Calculated values of density and volume per atom across elemental crystals

This table collects the calculated density and volume per atom of 14 elemental crystals. VASP 6.6.1 serves for all calculations, which use PBE+D3(BJ).

```
crystal  structure  density (g/cm³)  volume per atom (Å³)
Si             fcc              3.4                  13.6
Na            C2/m              1.1                  34.0
Sn        I4_1/amd              7.2                  27.2
Os             fcc             22.5                  14.1
Ta           Pm-3n             16.5                  18.2
Ti             hcp              4.8                  16.4
Zn             P-1              7.4                  14.6
Li           Pm-3m              0.6                  18.0
Te          P3_221              6.6                  32.1
Ga          P2_1/m              6.3                  18.3
B               Cm              2.3                   7.7
Mo             hcp             10.2                  15.7
Ta        P4_2/mnm             16.6                  18.1
Nb            R-3m              8.7                  17.8
```

The highest density belongs to Os (22.5 g/cm³) and the lowest density to Li (0.6 g/cm³). In this set, the density does not follow the volume per atom in any evident way. To convert, we divide the mean atomic mass in u by the volume per atom in Å³ and multiply by 1.6605, which yields the density in g/cm³. Although the volume per atom of Li (18.0 Å³) is close to that of Ta (P4_2/mnm) (18.1 Å³), their density differs clearly, at 0.6 g/cm³ and 16.6 g/cm³.